Calculated mean nearest-neighbour distance and formation energy for crystals that contain tungsten

We calculated mean nearest-neighbour distance and formation energy for 18 crystals that contain tungsten. All values come from LDA calculations carried out in VASP 6.6.1.

<table>
<tr><th>crystal</th><th>structure</th><th>mean nearest-neighbour distance (Å)</th><th>formation energy (eV/atom)</th></tr>
<tr><td>TiWSi</td><td>Cmcm</td><td>2.572</td><td>-0.1739</td></tr>
<tr><td>ReWMoO9</td><td>P3m1</td><td>1.871</td><td>-2.2343</td></tr>
<tr><td>TaIr2WO8</td><td>Cmm2</td><td>1.951</td><td>-1.9606</td></tr>
<tr><td>AgW</td><td>Cmme</td><td>2.692</td><td>0.3038</td></tr>
<tr><td>WMo2Si6</td><td>C222</td><td>2.544</td><td>-0.4945</td></tr>
<tr><td>W2MoGe6</td><td>C222</td><td>2.624</td><td>-0.0356</td></tr>
<tr><td>WMoN2</td><td>Pnnm</td><td>2.155</td><td>-0.7484</td></tr>
<tr><td>TaWN</td><td>R-3m</td><td>2.149</td><td>-0.6821</td></tr>
<tr><td>TaWMo3N5</td><td>P3m1</td><td>2.154</td><td>-0.8658</td></tr>
<tr><td>W2Ge3</td><td>I4/mmm</td><td>2.658</td><td>0.1310</td></tr>
<tr><td>WMoTe2Se2</td><td>P3m1</td><td>2.581</td><td>-0.4021</td></tr>
<tr><td>Hf2TaWO8</td><td>Cmmm</td><td>2.019</td><td>-3.1696</td></tr>
<tr><td>Ta3Nb2WC6</td><td>P-62m</td><td>2.219</td><td>-0.2168</td></tr>
<tr><td>Ta2NbW5C2N6</td><td>I4mm</td><td>2.144</td><td>-0.6041</td></tr>
<tr><td>Al2WMoN4</td><td>P3m1</td><td>1.889</td><td>-0.9473</td></tr>
<tr><td>NbAlWC</td><td>P-6m2</td><td>2.292</td><td>-0.3001</td></tr>
<tr><td>W2Mo</td><td>Cmme</td><td>2.705</td><td>-0.0013</td></tr>
<tr><td>WMoO6</td><td>Imma</td><td>1.814</td><td>-2.3807</td></tr>
</table>

In most pairs of crystals, the one with the higher formation energy also has the larger mean nearest-neighbour distance. A departure from this pattern is seen for ReWMoO9 and Hf2TaWO8. Their formation energies are -2.2343 eV/atom and -3.1696 eV/atom, so ReWMoO9 has the higher formation energy, but the mean nearest-neighbour distances are 1.871 Å and 2.019 Å, so the mean nearest-neighbour distance of ReWMoO9 is smaller. The mean formation energy is -2.4363 eV/atom for the 4 crystals that contain oxygen and -0.3598 eV/atom for all other entries. Of all the entries, AgW reaches the highest formation energy and Hf2TaWO8 the lowest, with 0.3038 eV/atom and -3.1696 eV/atom respectively.